This section turns to 16 crystals of four elements, whose band gaps were computed with HSE03 as implemented in VASP and are listed in the table that follows. The crystal structures used in these calculations had previously been relaxed with r2SCAN. Unlike the other columns, the mean atomic mass is not calculated but simply follows from the formula of each crystal.

| crystal | structure | band gap (eV) | mean atomic mass (u) |
|---|---|---|---|
| Ba2CuAuAs2 | P-6m2 | 0.00 | 114 |
| La2AlFeO6 | P4/mmm | 2.04 | 46 |
| Be4CdSe2S3 | R3m | 2.93 | 40 |
| Ca2VInO6 | P4/mmm | 0.00 | 34 |
| GaBAsP | Pmm2 | 0.74 | 47 |
| ZnPbTeS | R3m | 1.19 | 108 |
| SnPb4TeS4 | R3m | 0.59 | 120 |
| Mg5TeSeS3 | Imm2 | 2.46 | 42 |
| Al2Ga5InAs8 | Cm | 1.34 | 70 |
| Sr2VInO6 | P4/mmm | 0.00 | 44 |
| ScGaIn2N4 | Cm | 1.89 | 50 |
| Mg2ZnHgO4 | P4/mmm | 0.00 | 47 |
| HfGeN2O | Cc | 4.56 | 59 |
| AlGa4As3N2 | R3m | 0.00 | 56 |
| HfSnPb2O6 | P4mm | 3.34 | 81 |
| SrAl2PbO6 | P4/mmm | 0.00 | 44 |

In this table, the mean atomic mass and the band gap do not appear to be related in any clear way.